### Computed mean nearest-neighbour distance and formation energy across crystals of space group Pm-3m

This table holds calculated mean nearest-neighbour distance and formation energy for 10 crystals of space group Pm-3m. The method was PW91, and the program was GPAW.

```
crystal  mean nearest-neighbour distance (Å)  formation energy (eV/atom)
Zr3VC4                                 2.295                      -0.707
Na4H3F                                 2.388                      -0.842
Zr3NbC4                                2.320                      -0.891
Zr3TaC4                                2.318                      -0.911
Zr3HfC4                                2.345                      -0.977
Zr4Se3S                                2.710                      -1.119
Lu4Se3S                                2.788                      -1.602
MgZn3O4                                2.152                      -1.686
Na4HF3                                 2.351                      -2.107
Mg3ZnO4                                2.134                      -2.406
```

The formation energy gives no useful guide to the mean nearest-neighbour distance for these crystals. The mean nearest-neighbour distance spans from 2.134 Å for Mg3ZnO4 to 2.788 Å for Lu4Se3S. Zr3VC4 2.295 Å, Zr3NbC4 2.320 Å, Zr3TaC4 2.318 Å. Here one element moves down its group, but the mean nearest-neighbour distance neither rises nor falls all the way.